Listed here are 14 crystals of space group I4/mmm that contain palladium with their volume per atom and density. The values come from calculations with HSE06, run in the unnamed code. Only the formula is needed for the mean atomic mass, which is therefore not a result of the calculations.

```
crystal	mean atomic mass (u)	volume per atom (Å³)	density (g/cm³)
PdPt3	172.9	15.02	19.12
PdPt2	165.5	14.98	18.34
Au3Pd	174.3	16.86	17.17
Fe2PdPt5	149.2	14.68	16.88
Pd3Pt	128.6	14.91	14.32
AuPd3	129.1	15.61	13.73
NbPd7	104.7	15.07	11.54
TiPd7	99.1	14.84	11.09
AlPd7	96.5	14.71	10.89
InCuPd2	97.8	15.38	10.56
Cu3Pd	74.3	12.81	9.63
InPd4Sn2Sb	112.5	20.62	9.06
In8CoCuPd2	104.5	21.02	8.26
SrPd2Ge2	89.1	19.97	7.41
```

- In most cases, a crystal whose mean atomic mass is higher also has a higher density.
- Against the trend, InPd4Sn2Sb combines a higher mean atomic mass than TiPd7 (112.5 u versus 99.1 u) with a lower density (9.06 g/cm³ versus 11.09 g/cm³).
- Although the atoms of InPd4Sn2Sb are heavier, it is the less dense of the two because they take up more room: 20.62 Å³ per atom against 14.84 Å³ for TiPd7. Density is the mean atomic mass divided by the volume per atom, so the larger volume outweighs the extra mass.